Calculated density and mean nearest-neighbour distance of crystals of space group Pm-3m

Each row of the table is one of 9 crystals of space group Pm-3m, and the columns give its density and mean nearest-neighbour distance. The numbers were calculated in VASP with LAK.

\begin{tabular}{lrr}
\hline
crystal & density (g/cm³) & mean nearest-neighbour distance (Å) \\
\hline
Hf4BN3 & 12.946 & 2.31 \\
Al4PN3 & 3.623 & 2.18 \\
Ti4BN3 & 4.999 & 2.16 \\
Zr4BN3 & 6.691 & 2.35 \\
Sc3TlC & 6.057 & 2.48 \\
Yb3SnO & 10.098 & 2.57 \\
Ca3GeN & 3.058 & 2.61 \\
ScCo3C & 6.933 & 2.07 \\
Te & 6.237 & 3.24 \\
\hline
\end{tabular}

Knowing the mean nearest-neighbour distance of a crystal in this table tells you little about its density. The mean nearest-neighbour distance is almost the same for Hf4BN3 (2.31 Å) and Zr4BN3 (2.35 Å), yet the density differs clearly, 12.946 g/cm³ against 6.691 g/cm³. The density increases steadily as one element moves down its group of the periodic table: Ti4BN3 4.999 g/cm³, Zr4BN3 6.691 g/cm³, Hf4BN3 12.946 g/cm³.